Calculated minimum direct gap and mean nearest-neighbour distance for crystals that contain tellurium

This table holds calculated values of minimum direct gap and mean nearest-neighbour distance for 9 crystals that contain tellurium. The calculations used PBE+D2 and were run in ABINIT 10.8.3.

| crystal | minimum direct gap (eV) | mean nearest-neighbour distance (Å) |
|---|---|---|
| Rb2Te (antifluorite) | 2.2 | 3.6561 |
| Sc4GeTe7 (P-3m1) | 1.0 | 2.8729 |
| InTe (P6_3/mmc) | 0.6 | 2.8118 |
| MgCdTe2 (P-4m2) | 1.5 | 2.7933 |
| MoTe2 (R3m) | 1.1 | 2.7350 |
| ZnCdTe2 (P-4m2) | 0.9 | 2.6884 |
| MoTeSe (P6_3mc) | 1.2 | 2.6099 |
| Mo2TeSeS2 (P3m1) | 0.3 | 2.5143 |
| BeTe (wurtzite) | 2.8 | 2.4313 |

Sorting the crystals by mean nearest-neighbour distance gives no recognizable pattern in the minimum direct gap. Of all entries, BeTe has the largest minimum direct gap, 2.8 eV, and Mo2TeSeS2 the smallest, 0.3 eV.